## Computed substitution energy, change in volume per atom and distance to the site's neighbours for nitrogen-doped crystals

Table 1 lists the substitution energy, change in volume per atom and distance to the site's neighbours of 9 nitrogen-doped crystals, calculated at the PBEsol level with Quantum ESPRESSO.

| crystal | crystal structure | defect | substitution energy (eV) | change in volume (%) | mean distance to neighbours (Å) |
|---|---|---|---|---|---|
| Li2MgSi | P-43m | N-doped, cell of 32 atoms | 0.87 | -1.954 | 3.020 |
| Ca3PbO | Pm-3m | N-doped, cell of 35 atoms | 3.53 | 0.492 | 2.366 |
| La3YO6 | P3m1 | N-doped, cell of 30 atoms | 5.48 | 0.620 | 2.348 |
| YTaO4 | P2_1 | N-doped, cell of 24 atoms | 5.07 | 1.123 | 2.335 |
| Ta2NbC3 | I4/mmm | N-doped, cell of 30 atoms | -1.11 | -0.250 | 2.252 |
| IrO2 | P4_2/mnm | N-doped, cell of 24 atoms | 1.65 | 0.021 | 1.916 |
| Si3GeO8 | Cmmm | N-doped, cell of 24 atoms | 4.57 | 0.810 | 1.843 |
| Ca3SiO5 | R3m | N-doped, cell of 27 atoms | 5.54 | 0.675 | 1.737 |
| MgCO3 | R-3c | N-doped, cell of 30 atoms | 4.54 | 0.911 | 1.314 |

- Of all entries, N-doped Ca3SiO5 has the highest substitution energy (5.54 eV) and N-doped Ta2NbC3 the lowest (-1.11 eV).
- Crystals with a larger change in volume per atom tend to have a higher substitution energy as well.
- For N-doped MgCO3 and N-doped La3YO6, the trend does not hold: the change in volume per atom is 0.911 % for N-doped MgCO3 and 0.620 % for N-doped La3YO6, whereas the substitution energy is 4.54 eV and 5.48 eV, respectively, so the substitution energy of N-doped MgCO3 is lower.
- Nor does the tendency hold for N-doped YTaO4 and N-doped Ca3SiO5. Here the change in volume per atom of N-doped YTaO4, 1.123 %, is larger than the 0.675 % of N-doped Ca3SiO5, but the corresponding substitution energy values are 5.07 eV and 5.54 eV, so the substitution energy of N-doped YTaO4 is lower.

The defects are neutral, and their energies refer to atoms exchanged with the pure elements.